Density, Poisson's ratio and transverse speed of sound across crystals that contain chlorine

The table lists the density, Poisson's ratio and transverse speed of sound of 12 crystals that contain chlorine, calculated with SevenNet-l3i5 in SevenNet 0.13.0. The formula alone fixes the mean atomic mass, so it is not a calculated result.

```
crystal               structure  density (g/cm³)  mean atomic mass (u)  Poisson's ratio  transverse speed of sound (km/s)
Na4InBH8Cl2O8             P-4m2             2.41                    18             0.29                             2.587
K3TlCl4                   Pm-3m             2.88                    58             0.28                             1.725
Rb6Br5Cl                   C2/m             3.61                    79             0.30                             1.360
Na4MgCdCl8                 P2/m             2.55                    37             0.31                             1.990
NaCl                  rock salt             2.11                    29             0.26                             2.562
CsKHCl                     P4mm             2.54                    52             0.28                             1.779
Al2Cl5F                  I4/mmm             2.24                    31             0.26                             3.839
CuCl                   wurtzite             4.18                    49             0.41                             1.532
CuAgCl2                  P4/mmm             5.07                    61             0.44                             1.171
Na6Te2ClO8F               Fm-3m             2.98                    32             0.30                             2.161
Na2BrCl                  P4/mmm             2.64                    40             0.27                             2.098
KHgCl3         cubic perovskite             3.77                    69             0.35                             1.568
```

Crystals with a higher Poisson's ratio mostly have a higher density as well. Na4InBH8Cl2O8 breaks the pattern relative to Na2BrCl. Its Poisson's ratio is higher (0.29 against 0.27), and still its density is lower (2.41 g/cm³ against 2.64 g/cm³). Likewise, Na4MgCdCl8 shows a higher Poisson's ratio than K3TlCl4 (0.31 versus 0.28) and still has a density (2.55 g/cm³) that is lower than that of K3TlCl4 (2.88 g/cm³). Such calculations leave open whether all these crystals can be made, and several of them exist only as calculated structures.